## Crystals of four elements and their minimum optical phonon frequency, mean nearest-neighbour distance, electronic permittivity and static permittivity

The table below lists 14 crystals of four elements with their minimum optical phonon frequency, mean nearest-neighbour distance, electronic permittivity and static permittivity. All values were calculated with PBEsol in VASP.

| crystal | structure | min. optical phonon at Γ (cm⁻¹) | mean nearest-neighbour distance (Å) | electronic relative permittivity | static relative permittivity |
|---|---|---|---|---|---|
| YSc2InN4 | R-3m | 96 | 2.28 | 10.19 | 51.7 |
| ZrHfTi2O8 | P2 | 108 | 1.95 | 5.36 | 24.3 |
| Mg2SiGeO6 | C2/m | 151 | 1.88 | 3.65 | 16.6 |
| Hf2TiSiO8 | I-4m2 | 112 | 1.78 | 4.51 | 16.5 |
| ScGaB2N4 | P-42m | 206 | 1.73 | 7.02 | 14.1 |
| Al2GaAsP2 | I-4m2 | 91 | 2.38 | 9.56 | 11.7 |
| Sc2SiSnO7 | Cm | 80 | 1.82 | 3.77 | 11.6 |
| Y2CN2O2 | P-3m1 | 120 | 1.79 | 4.13 | 11.3 |
| ScInAg2O4 | P-3m1 | 33 | 2.07 | 5.88 | 11.3 |
| MgZnSi2O6 | R3 | 154 | 1.82 | 3.49 | 11.2 |
| Zn2Al3InO8 | R-3m | 134 | 1.95 | 3.78 | 10.0 |
| RbMgHBr2 | Pmmm | 71 | 2.56 | 3.44 | 8.8 |
| CaMgC2N4 | C2/m | 170 | 1.50 | 3.45 | 8.5 |
| NaTlGeF6 | F-43m | 66 | 2.00 | 2.34 | 8.2 |

If you compare pairs of crystals, the one with the larger mean nearest-neighbour distance mostly has the lower minimum optical phonon frequency. Not every pair follows this. For ZrHfTi2O8 the mean nearest-neighbour distance is 1.95 Å and the minimum optical phonon frequency is 108 cm⁻¹. For Sc2SiSnO7 they are 1.82 Å and 80 cm⁻¹. So the larger mean nearest-neighbour distance here comes with the higher minimum optical phonon frequency. The minimum optical phonon frequency ranges from 33 cm⁻¹ for ScInAg2O4 up to 206 cm⁻¹ for ScGaB2N4. The mean minimum optical phonon frequency is 148 cm⁻¹ for the 4 crystals that contain nitrogen and 100 cm⁻¹ for all others.